For 9 crystals that contain antimony, the table gives the mean nearest-neighbour distance and minimum direct gap as calculated with PBEsol. The calculations were run in VASP 6.6.1.

```
crystal             mean nearest-neighbour distance (Å)  minimum direct gap (eV)
IrSbSe (P2_13)                                   2.5582                      1.4
AlSbN2 (Cm)                                      1.9154                      1.3
Al3SbP2 (Imm2)                                   2.4136                      0.6
LiSbBr2F2 (Pmn2_1)                               2.2308                      2.9
Al5SbP4 (I-4)                                    2.3978                      1.6
AlGa4Sb5 (I-4)                                   2.6501                      0.3
AlPb2SbO6 (P4/mmm)                               2.0874                      1.0
YSb (zinc blende)                                2.9720                      1.3
K3SbS3 (R3c)                                     2.7310                      2.6
```

The mean nearest-neighbour distance ranges from 1.9154 Å for AlSbN2 to 2.9720 Å for YSb. Comparing the mean nearest-neighbour distance with the minimum direct gap, there is no clear relation between them for this set of crystals.